# Data set: net spin moment per atom outside the frozen 4f shells, formation energy and volume per atom of crystals that contain iron

We calculate the net spin moment per atom outside the frozen 4f shells, formation energy and volume per atom of 11 crystals that contain iron with PBE, running VASP 6.6.1, and collect the results in this table. The mean atomic mass does not come from the calculations. It follows directly from the formula.

```
crystal       structure  net moment per atom, without frozen 4f (μB)  formation energy (eV/atom)  volume per atom (Å³)  mean atomic mass (u)
TbFe3NiC         P6/mmm                                          0.8                      -0.131                  12.4                 66.19
TbFe11Re           Imm2                                          1.6                      -0.018                  12.9                 73.80
DyFe10Re2          Immm                                          1.5                      -0.040                  13.1                 84.11
Pr2Fe12Si7          P-6                                          0.8                      -0.358                  13.4                 54.69
HoFe3Ge2         P6/mmm                                          0.0                      -0.358                  15.1                 79.62
Dy6AlIn6Fe16      Fm-3m                                          1.1                       0.016                  17.4                 89.12
Er2Fe2RhSn5        Ibam                                          0.3                      -0.315                  20.8                114.27
Er2Fe2GeS7      P-42_1m                                          0.0                      -1.185                  21.7                 61.94
BaHo2FeS5        I4/mcm                                          0.4                      -1.948                  21.8                 75.93
NdFe6Te8            R-3                                          0.9                      -0.422                  22.6                100.01
BaSm2FeS5        I4/mcm                                          0.4                      -1.972                  22.8                 72.69
```

BaSm2FeS5 has the largest volume per atom in the table, at 22.8 Å³, and TbFe3NiC has the smallest, at 12.4 Å³. In most cases, a crystal whose volume per atom is larger has a lower formation energy. The tendency does not hold for Dy6AlIn6Fe16 and TbFe3NiC. Although Dy6AlIn6Fe16 has a larger volume per atom (17.4 Å³, against 12.4 Å³ for TbFe3NiC), its formation energy of 0.016 eV/atom is higher than the -0.131 eV/atom of TbFe3NiC.

Calculations of this kind cannot tell whether every crystal here can be made. Some of them exist only on paper.